This section collects the longitudinal speed of sound, formation energy and transverse speed of sound of 7 crystals of space group Imm2. Every value was obtained from PBEsol calculations carried out in VASP.

```
crystal     longitudinal speed of sound (km/s)  formation energy (eV/atom)  transverse speed of sound (km/s)
In3Sb2P                                   3.83                     -0.0931                               2.1
In3SbP2                                   4.24                     -0.1326                               2.3
TaNbSb2                                   4.68                     -0.1087                               2.5
Na5LiS3                                   5.21                     -1.0877                               2.8
SiSnC2O8                                  6.37                     -1.6094                               3.2
HfSiGeSnO8                                7.12                     -2.3935                               3.8
Si2GeSnO8                                 8.57                     -2.2034                               4.8
```

In these crystals, a higher formation energy generally goes along with a lower longitudinal speed of sound. Comparing TaNbSb2 with In3SbP2 shows a departure from the tendency: TaNbSb2 has the higher formation energy (-0.1087 eV/atom versus -0.1326 eV/atom) but the higher longitudinal speed of sound (4.68 km/s versus 4.24 km/s). The formation energy ranges from -2.3935 eV/atom for HfSiGeSnO8 to -0.0931 eV/atom for In3Sb2P.